## Crystals of four elements: minimum direct gap, effective electron mass and formation energy

This entry gives minimum direct gap, effective electron mass and formation energy for 13 crystals of four elements. The values come from PBE calculations in GPAW 26.7.0.

| crystal | structure | minimum direct gap (eV) | electron mass (mₑ) | formation energy (eV/atom) |
|---|---|---|---|---|
| InBiTeS2 | Imm2 | 1.40 | 0.923 | -0.24 |
| CdPb3Te3S | Pmm2 | 0.91 | 0.473 | -0.30 |
| GaTlTeSe | P4/mbm | 0.63 | 0.395 | -0.46 |
| TiPt2SnS8 | C2/m | 0.69 | 0.399 | -0.55 |
| Cs2SnPbI6 | P4/mmm | 0.84 | 0.144 | -1.11 |
| MgZnAl4S8 | F-43m | 2.54 | 0.422 | -1.11 |
| Cs2Pb2I3Cl3 | Pmmm | 1.30 | 0.188 | -1.33 |
| Al4As3PO16 | I-4 | 4.41 | 0.671 | -2.08 |
| HfTi2SnO8 | Imm2 | 1.82 | 0.794 | -2.74 |
| LaTa2AlO8 | C2 | 3.56 | 0.950 | -2.90 |
| NaLaZr2O6 | Pmm2 | 3.77 | 0.990 | -3.17 |
| ZrHfTi2O8 | P2 | 2.84 | 0.766 | -3.22 |
| BaCaHf2O6 | Pmm2 | 3.87 | 0.653 | -3.26 |

A larger effective electron mass mostly goes with a larger minimum direct gap in this table. Compare InBiTeS2 with BaCaHf2O6. InBiTeS2 has the larger effective electron mass (0.923 mₑ against 0.653 mₑ), but its minimum direct gap is smaller (1.40 eV against 3.87 eV). The 3 crystals that contain lead have a mean effective electron mass of 0.268 mₑ. The others have a mean effective electron mass of 0.696 mₑ. Effective electron mass ranges from 0.144 mₑ for Cs2SnPbI6 to 0.990 mₑ for NaLaZr2O6.